A table of 11 crystals of two elements is given below, with the bulk modulus, longitudinal speed of sound and transverse speed of sound of each. These quantities were computed with PBEsol, and VASP 6.6.1 was used for the calculations.

| crystal | structure | bulk modulus (GPa) | longitudinal speed of sound (km/s) | transverse speed of sound (km/s) |
|---|---|---|---|---|
| Cr3Mo | Fm-3m | 276.9 | 7.186 | 3.80 |
| CuPt3 | Cu3Au type | 261.4 | 4.429 | 2.10 |
| TiO | NiAs type | 250.3 | 9.265 | 5.59 |
| Cu2Mo | P6/mmm | 210.4 | 5.816 | 3.04 |
| Fe3Cu | Cu3Au type | 172.8 | 5.680 | 3.08 |
| PtSn | NiAs type | 147.2 | 4.027 | 1.92 |
| Ni3Se2 | R32 | 124.6 | 5.066 | 2.65 |
| Al2Co | CdI2 type | 124.2 | 6.606 | 3.59 |
| LaAu | CsCl type | 75.7 | 3.021 | 1.28 |
| BaGa2 | P6/mmm | 41.5 | 3.775 | 2.24 |
| Ba3Li | Fm-3m | 6.0 | 1.725 | 0.99 |

A higher longitudinal speed of sound mostly goes with a higher transverse speed of sound in this table, but not in every case. An exception to this tendency is formed by CuPt3 and BaGa2. The longitudinal speed of sound of CuPt3 is higher (4.429 km/s against 3.775 km/s), yet its transverse speed of sound (2.10 km/s) is lower than that of BaGa2 (2.24 km/s). The highest longitudinal speed of sound in the table is found for TiO (9.265 km/s), and the lowest longitudinal speed of sound for Ba3Li (1.725 km/s).